**Defect formation energy and density of states near the Fermi level of point defects in crystals that contain tungsten**

Below you'll find the defect formation energy and density of states near the Fermi level of 14 point defects in crystals that contain tungsten. Everything was calculated in VASP at the PBEsol level.

```
crystal     crystal structure                                                                     defect  defect formation energy (eV)  DOS within 0.4 eV of the Fermi level (states/eV per atom)
ZrHf2W3N6                 P-6                           W-on-Hf antisite (site 2 of 2), cell of 36 atoms                          4.00                                                      0.212
TiTa4Al18W               Cmmm                                 Ta vacancy (site 2 of 2), cell of 47 atoms                          1.66                                                      0.239
NbW2CN2                    C2                                           N interstitial, cell of 25 atoms                          4.32                                                      0.272
WMo2C3                  P-6m2                                               Mo vacancy, cell of 23 atoms                          6.36                                                      0.283
W2MoSi4Ge2                 Cm     Mo-on-Ge antisite (next to 3 Ge, 3 Mo, 2 Si and 2 W), cell of 27 atoms                          2.58                                                      0.305
K2W3O9                  P-3m1                                           O interstitial, cell of 43 atoms                          4.00                                                      0.325
TiTaWC3                  Imm2                                  C vacancy (site 3 of 3), cell of 29 atoms                          0.04                                                      0.362
Ti2Al12WMo             I4/mmm            W-on-Al antisite (next to 8 Al, 2 Mo and 2 W), cell of 32 atoms                          1.38                                                      0.390
WSiC2                  P6_3mc                  Si-on-C antisite (next to 1 Si and 3 W), cell of 32 atoms                          0.95                                                      0.398
Nb2W3Mo2                  R3m                  W-on-Mo antisite (next to 4 Nb and 4 W), cell of 28 atoms                          0.08                                                      0.464
WMoN2                    Pmm2                         N vacancy (next to 4 Mo and 2 W), cell of 31 atoms                          0.42                                                      0.468
TiWSi2                   Pmm2                  Si vacancy (next to 6 Si, 2 Ti and 4 W), cell of 31 atoms                          2.81                                                      0.520
WS3                      Imma                                                W vacancy, cell of 31 atoms                          1.33                                                      0.526
CuW                    P4/mmm  Cu-on-W antisite, −3% biaxial strain in the (001) plane, cell of 32 atoms                         -0.66                                                      0.611
```

The range of defect formation energy runs from -0.66 eV for the Cu-on-W antisite in CuW up to 6.36 eV for the Mo vacancy in WMo2C3. Defect formation energy and density of states near the Fermi level mostly pull in opposite directions in this table. It doesn't hold for the Si vacancy in TiWSi2 compared with the C vacancy in TiTaWC3. Its defect formation energy is higher (2.81 eV against 0.04 eV), yet its density of states near the Fermi level, at 0.520 states/eV per atom, is higher than that of the C vacancy in TiTaWC3, at 0.362 states/eV per atom. Compare the O interstitial in K2W3O9 with the Ta vacancy in TiTa4Al18W as well: the O interstitial in K2W3O9 has a higher defect formation energy, 4.00 eV against 1.66 eV, and still its density of states near the Fermi level of 0.325 states/eV per atom is higher than the 0.239 states/eV per atom we get for the Ta vacancy in TiTa4Al18W.

The defect energies are for neutral defects, with atoms exchanged with the pure elements.